Crystals of space group Fm-3m that contain oxygen, calculated density, lattice parameter a, formation energy and effective electron mass

For 9 crystals of space group Fm-3m that contain oxygen, the density, lattice parameter a, formation energy and effective electron mass given below were calculated with SCAN, using VASP 6.6.1.

<table>
<tr><th>crystal</th><th>density (g/cm³)</th><th>a (Å)</th><th>formation energy (eV/atom)</th><th>electron mass (mₑ)</th></tr>
<tr><td>SrCaSn2O6</td><td>5.82</td><td>8.0746</td><td>-2.451</td><td>0.233</td></tr>
<tr><td>ScTaSn2O6</td><td>7.02</td><td>8.0899</td><td>-2.433</td><td>0.265</td></tr>
<tr><td>HfSnPb2O6</td><td>9.88</td><td>8.1590</td><td>-2.231</td><td>0.290</td></tr>
<tr><td>Ba2TiPbO6</td><td>7.28</td><td>8.2976</td><td>-2.721</td><td>0.359</td></tr>
<tr><td>Sr2ZrSnO6</td><td>5.80</td><td>8.2006</td><td>-3.101</td><td>0.383</td></tr>
<tr><td>Sr2ZrHfO6</td><td>6.43</td><td>8.2378</td><td>-3.684</td><td>0.499</td></tr>
<tr><td>Ba2ZrTiO6</td><td>6.17</td><td>8.1874</td><td>-3.594</td><td>0.657</td></tr>
<tr><td>HfTiPb2O6</td><td>9.50</td><td>8.0175</td><td>-2.705</td><td>0.847</td></tr>
<tr><td>NiWPb2O6</td><td>10.15</td><td>7.8980</td><td>-1.740</td><td>2.213</td></tr>
</table>

A larger lattice parameter a tends to accompany a lower formation energy, though not in every case. Contrary to this tendency, the formation energy of HfSnPb2O6 (-2.231 eV/atom) is higher than that of HfTiPb2O6 (-2.705 eV/atom), even though the lattice parameter a of HfSnPb2O6 (8.1590 Å) is larger than that of HfTiPb2O6 (8.0175 Å).

Some of the crystals considered exist only on paper, and calculations of this type do not show whether all of them can be produced.